### Mean nearest-neighbour distance, band gap and density of crystals that contain selenium

Values of mean nearest-neighbour distance, band gap and density for 17 crystals that contain selenium follow. They were calculated with PW91 in GPAW 26.7.0.

| crystal | mean nearest-neighbour distance (Å) | band gap (eV) | density (g/cm³) |
|---|---|---|---|
| YSe (rock salt) | 2.880 | 0.000 | 5.834 |
| GeSe (rock salt) | 2.828 | 0.000 | 5.567 |
| BiSe (rock salt) | 3.078 | 0.000 | 8.202 |
| Cr2SeS (P3m1) | 2.414 | 0.000 | 3.951 |
| SnSe (rock salt) | 3.024 | 0.000 | 5.933 |
| FeSe2 (Pnnm) | 2.373 | 0.358 | 7.064 |
| Cd2TeSe (P-4m2) | 2.735 | 0.393 | 5.511 |
| HfSnTe2Se2 (C2) | 2.617 | 0.430 | 5.207 |
| ZrSe2 (P4_2/nmc) | 2.693 | 0.463 | 5.707 |
| CdPbTeSe (Pmm2) | 2.817 | 0.467 | 5.745 |
| ZnCd3Se4 (P3m1) | 2.600 | 0.537 | 5.333 |
| ZnCd2SeS2 (P3m1) | 2.504 | 0.593 | 4.794 |
| Mg3ZnSe4 (P-6m2) | 2.577 | 0.635 | 3.835 |
| Cd2SeS (P3m1) | 2.591 | 0.653 | 5.045 |
| Zn3CdSe4 (Amm2) | 2.492 | 0.949 | 4.946 |
| BeCdSeS (R3m) | 2.250 | 1.833 | 4.502 |
| Mg2SeS (P-4m2) | 2.506 | 2.756 | 2.665 |

At 8.202 g/cm³, the density of BiSe is the highest density in the table. At 2.665 g/cm³, that of Mg2SeS is the lowest density. In most cases a crystal with a larger band gap has a lower density. CdPbTeSe is an exception: its band gap is larger than that of Cr2SeS (0.467 eV against 0.000 eV), yet its density is higher (5.745 g/cm³ against 3.951 g/cm³). Averaged over the 5 crystals that contain sulfur, the density is 4.191 g/cm³. Over the others it is 5.740 g/cm³.